All values in the table are calculated results: the band gap, lattice parameter a and density of 10 crystals of space group P3m1 that contain sulfur, obtained with PBE in the unnamed plane-wave code.

```
crystal        band gap (eV)  a (Å)  density (g/cm³)
LaGd3S6                 1.16  4.486              5.4
Hg3SeS2                 0.00  4.297              7.3
ZnCd5SeS5               0.72  4.161              4.7
Mg6TeSe4S               1.53  4.280              3.1
Zn5CdS6                 1.58  3.894              4.1
Zn2Hg2SeS3              0.00  4.058              6.1
ZnCd3Hg2Se5S            0.00  4.304              6.0
Mg2ZnCd3Se2S4           1.48  4.154              4.0
Mg3TeS2                 1.31  4.205              2.8
MgCd2SeS2               1.11  4.205              4.1
```

For the 3 crystals in the table that contain mercury, the mean band gap comes to 0.00 eV. For all the others it is 1.27 eV. Most of the time, the crystals whose band gap is larger are the ones whose density is lower. Zn5CdS6 and Mg3TeS2 depart from this pattern. The band gap is larger for Zn5CdS6 (1.58 eV) than for Mg3TeS2 (1.31 eV), yet the density of Zn5CdS6, at 4.1 g/cm³, is higher than the 2.8 g/cm³ found for Mg3TeS2.